Substitution energy, change in volume per atom and distance to the site's neighbours of point defects in crystals that contain sulfur

Here we look at 11 point defects in crystals that contain sulfur. For each one, the substitution energy, change in volume per atom and distance to the site's neighbours were calculated with PBE+D3(BJ), using VASP 6.6.1.

| crystal | crystal structure | defect | substitution energy (eV) | change in volume (%) | mean distance to neighbours (Å) |
|---|---|---|---|---|---|
| ZrMoS4 | P-6m2 | Se-doped, cell of 24 atoms | 0.28 | 0.8 | 2.566 |
| ZrHf2Se4S2 | P3m1 | Sb-doped, cell of 36 atoms | 2.39 | 0.1 | 2.913 |
| Mo2TeSeS2 | P3m1 | Br-doped, cell of 24 atoms | 1.10 | 0.4 | 2.639 |
| TiSnS4 | P-3m1 | P-doped, −0.8% biaxial strain in the (0001) plane, cell of 24 atoms | 2.13 | -2.3 | 2.462 |
| Hf3SeS5 | P3m1 | Sb-doped, cell of 36 atoms | 3.26 | 1.2 | 2.930 |
| NbSeS | P-6m2 | Cl-doped, cell of 24 atoms | -1.07 | -0.2 | 2.560 |
| GeSeS | P3m1 | N-doped, cell of 27 atoms | 2.42 | -1.7 | 1.963 |
| Al4TeSe2S | P3m1 | Zn-doped, +0.75% biaxial strain in the (0001) plane, cell of 32 atoms | 0.82 | -2.3 | 2.482 |
| Hf4Te3Se3S2 | P3m1 | Ta-doped, cell of 36 atoms | 1.76 | -1.3 | 2.718 |
| Sb4Te3S3 | Cm | Cl-doped, cell of 30 atoms | -0.35 | 0.4 | 2.929 |
| WMo3S8 | Pmm2 | Fe-doped, cell of 24 atoms | 2.84 | -0.6 | 2.324 |

As a rule, crystals with a larger distance to the site's neighbours also have a larger change in volume per atom, though there are exceptions. Compare Sb-doped ZrHf2Se4S2 with Se-doped ZrMoS4. Although Sb-doped ZrHf2Se4S2 has the larger distance to the site's neighbours of the two (2.913 Å and 2.566 Å), its change in volume per atom of 0.1 % is smaller than the 0.8 % of Se-doped ZrMoS4. We see this again for Zn-doped Al4TeSe2S and Fe-doped WMo3S8. Here Zn-doped Al4TeSe2S has the larger distance to the site's neighbours, 2.482 Å compared with 2.324 Å for Fe-doped WMo3S8. Even so, its change in volume per atom is smaller, at -2.3 % as opposed to -0.6 %. The defect energies are for neutral defects, with atoms exchanged with the pure elements.